The maximum zone-centre phonon frequency without LO shift, electronic permittivity, mean nearest-neighbour distance and density shown for the following 6 crystals with the cubic perovskite structure were obtained by calculation, with r2SCAN+D3(BJ)-ATM as the method and the unnamed code as the code.

<table>
<tr><th>crystal</th><th>max. phonon at Γ, no LO shift (cm⁻¹)</th><th>electronic relative permittivity</th><th>mean nearest-neighbour distance (Å)</th><th>density (g/cm³)</th></tr>
<tr><td>NaMgF3</td><td>572.1</td><td>1.9</td><td>2.0984</td><td>3.0</td></tr>
<tr><td>KMgF3</td><td>485.8</td><td>2.0</td><td>2.1484</td><td>3.2</td></tr>
<tr><td>KTaO3</td><td>537.0</td><td>4.9</td><td>2.1568</td><td>7.0</td></tr>
<tr><td>CsTaO3</td><td>433.1</td><td>5.7</td><td>2.2216</td><td>8.7</td></tr>
<tr><td>CsMgF3</td><td>310.6</td><td>2.4</td><td>2.2638</td><td>4.9</td></tr>
<tr><td>BaZrO3</td><td>503.1</td><td>4.5</td><td>2.2722</td><td>6.2</td></tr>
</table>

The highest density in the table belongs to CsTaO3, at 8.7 g/cm³, and the lowest to NaMgF3, at 3.0 g/cm³. Sorted by density, the crystals fall in exactly the same order as when sorted by electronic permittivity, without exception. The mean density is 7.3 g/cm³ among the 3 crystals that contain oxygen and 3.7 g/cm³ among those that do not.